Table of density, minimum optical phonon frequency, bulk modulus and maximum zone-centre phonon frequency without LO shift for crystals that contain tin

For each of 15 crystals that contain tin, the table shows the density, minimum optical phonon frequency, bulk modulus and maximum zone-centre phonon frequency without LO shift. These figures were computed with LDA, using SIESTA 5.4.2.

| crystal | structure | density (g/cm³) | min. optical phonon at Γ (cm⁻¹) | bulk modulus (GPa) | max. phonon at Γ, no LO shift (cm⁻¹) |
|---|---|---|---|---|---|
| SiGeSn2O8 | I-4m2 | 5.84 | 47 | 202.22 | 966.15 |
| Au3Sn | Cu3Au type | 16.21 | 65 | 148.05 | 153.02 |
| MgSnN2 | P3m1 | 5.06 | 124 | 121.42 | 661.31 |
| CuAuSn2 | Pmma | 10.25 | 25 | 98.57 | 226.22 |
| Si7Sn | P-43m | 3.05 | 92 | 84.43 | 485.51 |
| ScGe4Sn3 | Pm-3m | 6.36 | -59 | 70.04 | 213.27 |
| Ca3SnO | Pm-3m | 4.05 | 121 | 68.99 | 334.22 |
| PtSnTe4 | P-3m1 | 8.49 | 39 | 65.12 | 169.21 |
| PtSnS4 | P-3m1 | 6.41 | 44 | 59.06 | 349.36 |
| PtSnS4 | P2/m | 6.41 | 104 | 54.19 | 343.10 |
| PtSnS4 | C2/m | 6.22 | 97 | 48.53 | 338.83 |
| Ca3SnS | Pm-3m | 3.25 | 52 | 47.23 | 397.68 |
| TiSnSe3S | Cm | 5.36 | 51 | 40.81 | 324.73 |
| TiSnH6 | Fm-3m | 2.74 | -359 | 39.88 | 1673.88 |
| HfSnSe2S2 | Pm | 6.23 | 51 | 35.38 | 314.02 |

The maximum zone-centre phonon frequency without LO shift ranges from 153.02 cm⁻¹ for Au3Sn to 1673.88 cm⁻¹ for TiSnH6. In most pairs of crystals, the one with the higher density has the lower maximum zone-centre phonon frequency without LO shift. PtSnS4 (P-3m1) and TiSnSe3S go against this. Although PtSnS4 (P-3m1) has the higher density of the two (6.41 g/cm³ and 5.36 g/cm³), its maximum zone-centre phonon frequency without LO shift of 349.36 cm⁻¹ is higher than the 324.73 cm⁻¹ of TiSnSe3S. In the phonon table, imaginary frequencies are given as negative numbers. A structure with such a frequency is not stable in this form.